### Computed maximum zone-centre phonon frequency without LO shift, volume per atom, formation energy and Poisson's ratio for crystals of three elements

This entry collects 13 crystals of three elements. For each one I list the maximum zone-centre phonon frequency without LO shift, volume per atom, formation energy and Poisson's ratio, calculated in VASP 6.6.1 at the PBE+D3(BJ) level.

\begin{tabular}{lrrrrr}
\hline
crystal & structure & max. phonon at Γ, no LO shift (cm⁻¹) & volume per atom (Å³) & formation energy (eV/atom) & Poisson's ratio \\
\hline
YTeCl & P6\_3mc & 226.9 & 30.3 & -1.760 & 0.27 \\
GaIn3Se4 & P3m1 & 257.6 & 28.2 & -0.479 & 0.27 \\
LiBiCl4 & C2/m & 267.4 & 25.6 & -1.355 & 0.27 \\
In2SeS & P6\_3mc & 270.0 & 27.9 & -0.525 & 0.28 \\
Sn3Se4S2 & R3 & 294.6 & 24.6 & -0.415 & 0.25 \\
GaInS2 & R3m & 323.2 & 23.6 & -0.623 & 0.24 \\
PtSnS4 & C2/m & 330.2 & 20.8 & -0.507 & 0.24 \\
GaInS2 & P-6m2 & 332.2 & 23.8 & -0.630 & 0.25 \\
Sn3SeS5 & P3m1 & 345.8 & 23.0 & -0.496 & 0.24 \\
TaReS4 & Pm & 420.0 & 17.6 & -1.009 & 0.21 \\
SiPbS4 & P-4m2 & 558.6 & 23.3 & -0.265 & 0.28 \\
Zn2IN & P3m1 & 581.4 & 19.6 & -0.041 & 0.36 \\
ScGaO3 & P3m1 & 709.4 & 11.9 & -2.655 & 0.26 \\
\hline
\end{tabular}

The maximum zone-centre phonon frequency without LO shift of ScGaO3, 709.4 cm⁻¹, is the highest maximum zone-centre phonon frequency without LO shift here, while that of YTeCl, 226.9 cm⁻¹, is the lowest maximum zone-centre phonon frequency without LO shift. The volume per atom and the maximum zone-centre phonon frequency without LO shift tend to move in opposite directions in this table, although a few rows break the pattern.

I note SiPbS4 as an exception. Against PtSnS4, it has the larger volume per atom (23.3 Å³ against 20.8 Å³), while its maximum zone-centre phonon frequency without LO shift is higher (558.6 cm⁻¹ against 330.2 cm⁻¹). GaInS2 (R3m) and SiPbS4 have nearly the same volume per atom (23.6 Å³ and 23.3 Å³), but clearly different maximum zone-centre phonon frequencies without LO shift (323.2 cm⁻¹ and 558.6 cm⁻¹).